## Films that contain selenium and their ionisation energy, electron affinity and band gap

The table below lists ionisation energy, electron affinity and band gap for 9 films that contain selenium, all calculated with PBEsol in VASP. The geometries used here come from an earlier relaxation with PBE.

```
crystal          crystal structure                    film  ionisation energy (eV)  electron affinity (eV)  band gap (eV)
BaSeS(010)                      Cc                   9.9 Å                    4.39                     3.2            1.2
InCuSe2(110)                 I-42d                   8.3 Å                    5.08                     4.5            0.6
PtSnSe(001)                  P2_13                  12.7 Å                    5.14                     4.7            0.4
HgSe(10-10)                 P3_221                   4.9 Å                    5.31                     4.4            0.9
Ga4Se5S(010)                     –  12 Å, S at the surface                    5.53                     4.3            1.2
Zn3TeSeS(11-20)               P3m1                   6.1 Å                    5.65                     3.8            1.9
CdHgSeS(11-20)                P3m1                   4.3 Å                    5.83                     4.0            1.8
AlGaSe3(010)                    Cc                  10.3 Å                    6.00                     4.3            1.7
Ti3Se2O4(001)                    –  7 Å, Se at the surface                    6.20                     5.6            0.6
```

- A larger band gap goes, on the whole, with a smaller electron affinity.
- CdHgSeS(11-20) runs against this tendency: its band gap of 1.8 eV is larger than that of BaSeS(010) (1.2 eV), yet its electron affinity, 4.0 eV, is larger than the 3.2 eV of BaSeS(010).
- The 4 crystals that contain sulfur have a mean band gap of 1.5 eV. The others average 0.8 eV.